## Calculated values of density of states near the Fermi level, outward shift of the neighbours and defect formation energy across point defects in crystals that contain germanium

Each row of the table corresponds to one of 15 point defects in crystals that contain germanium and gives its density of states near the Fermi level, outward shift of the neighbours and defect formation energy. The values were calculated with PBEsol using the unnamed plane-wave code.

| crystal | crystal structure | defect | DOS within 0.4 eV of the Fermi level (states/eV per atom) | mean outward shift of neighbours (Å) | defect formation energy (eV) |
|---|---|---|---|---|---|
| Ge7Pb | Pmm2 | Pb-on-Ge antisite (site 4 of 5), cell of 32 atoms | 0.119 | 0.18 | 0.8 |
| Ti2Si3Ge | C222 | Ge-on-Ti antisite (site 1 of 3), cell of 24 atoms | 0.395 | 0.10 | 4.1 |
| Si2GeC | P3m1 | Ge-on-Si antisite (4-fold site), cell of 36 atoms | 0.233 | 0.05 | 0.5 |
| Si2Ge3Sn | P3m1 | Ge-on-Si antisite (site 1 of 2), cell of 24 atoms | 0.092 | 0.04 | −0.1 |
| Zr2TaGe2 | P4/mbm | Ge-on-Zr antisite, cell of 40 atoms | 0.499 | 0.03 | 3.8 |
| Pd5GeSn | P4/mmm | Sn-on-Pd antisite (12-fold site), cell of 28 atoms | 0.327 | 0.03 | 1.5 |
| W2MoSi5Ge | Cm | Ge-on-Si antisite (next to 1 Mo, 5 Si and 4 W), cell of 27 atoms | 0.148 | 0.02 | 0.7 |
| BaSrRh4Ge4 | C2/m | Ge vacancy (site 1 of 2), cell of 29 atoms | 0.375 | 0.02 | 2.9 |
| WSiGe | Amm2 | W-on-Ge antisite (next to 2 Ge, 3 Si and 5 W), cell of 24 atoms | 0.311 | 0.00 | 2.6 |
| W2MoSi4Ge2 | Cm | Mo-on-Ge antisite (next to 3 Ge, 3 Mo, 2 Si and 2 W), cell of 27 atoms | 0.305 | −0.01 | 2.6 |
| Ti5Ge3 | P6_3/mcm | Ge vacancy, cell of 31 atoms | 0.863 | −0.02 | 4.2 |
| Cu6GeSn | Pmm2 | Cu vacancy (site 4 of 4), cell of 31 atoms | 0.282 | −0.02 | 0.5 |
| Hf3Ge2 | P4/mbm | Ge vacancy, cell of 29 atoms | 0.711 | −0.03 | 1.5 |
| Ni2Pt2Si3Ge | Pm | Si vacancy (next to 2 Ni, 4 Pt and 2 Si), cell of 31 atoms | 0.277 | −0.04 | 2.0 |
| Ti8Si7Ge | C2/m | Ti vacancy (site 1 of 3), cell of 31 atoms | 0.637 | −0.05 | 1.6 |

Across the table, crystals with a higher defect formation energy tend to have a higher density of states near the Fermi level as well, although the trend is not strict. One departure from this trend is the Ge vacancy in BaSrRh4Ge4: its defect formation energy of 2.9 eV is higher than that of the Ge vacancy in Hf3Ge2 (1.5 eV), yet its density of states near the Fermi level, 0.375 states/eV per atom, is lower than the 0.711 states/eV per atom of the Ge vacancy in Hf3Ge2. For the 3 crystals that contain titanium, the mean density of states near the Fermi level comes to 0.632 states/eV per atom, against 0.307 states/eV per atom for the other entries. Of all entries, the Ge vacancy in Ti5Ge3 has the highest density of states near the Fermi level, at 0.863 states/eV per atom, while the Ge-on-Si antisite in Si2Ge3Sn has the lowest density of states near the Fermi level, at 0.092 states/eV per atom.

The defects considered here are neutral, with energies given for atoms exchanged with the pure elements.